The table lists mean nearest-neighbour distance and longitudinal speed of sound for 20 crystals that contain niobium. All values were calculated with PET-OMat-S in UPET 0.3.1.

```
crystal,structure,mean nearest-neighbour distance (Å),longitudinal speed of sound (km/s)
TiNbMn2O8,Cmmm,1.96,7.98
Li2TaNbO6,R-3,2.00,6.78
HfNb2WO8,C2/m,2.06,6.46
NbCrMo2N4,P2/m,2.14,8.23
Nb3AlC2N2,Cm,2.16,7.61
HfNbRuN3,P3m1,2.17,6.22
TiNbC2,P4/mmm,2.21,8.90
ZrNb2CN2,Imm2,2.22,7.71
Zr2NbCN2,P3m1,2.26,7.68
Zr2Nb2MoC5,R-3m,2.26,7.98
TaNb3As2N2,Pmm2,2.41,6.39
NbVP2,Imm2,2.45,7.27
NbVAsP,Imm2,2.50,6.47
NbCo2,cubic Laves,2.51,6.17
Ta2NbVSe8,P-1,2.55,4.11
TiNbAl3PtRu4,Amm2,2.58,5.94
ZrNbSiGe,R3m,2.62,5.47
ZrNbNi2Si4,Pmmm,2.63,5.54
TaNbSb2,Cm,2.80,4.62
NbAl,Cmmm,2.83,6.38
```

The mean nearest-neighbour distance ranges from 1.96 Å for TiNbMn2O8 to 2.83 Å for NbAl. Crystals with a higher longitudinal speed of sound mostly have a smaller mean nearest-neighbour distance. The tendency does not always hold. For Zr2Nb2MoC5, the longitudinal speed of sound is higher than for HfNb2WO8 (7.98 km/s against 6.46 km/s), and still its mean nearest-neighbour distance is larger (2.26 Å against 2.06 Å). The same break shows for NbVP2 against HfNbRuN3. With the higher longitudinal speed of sound, 7.27 km/s against 6.22 km/s, NbVP2 still has a mean nearest-neighbour distance that is larger, 2.45 Å against 2.17 Å. The longitudinal speed of sound of HfNb2WO8 (6.46 km/s) hardly differs from that of NbAl (6.38 km/s). Their mean nearest-neighbour distance, at 2.06 Å and 2.83 Å, differs a good deal.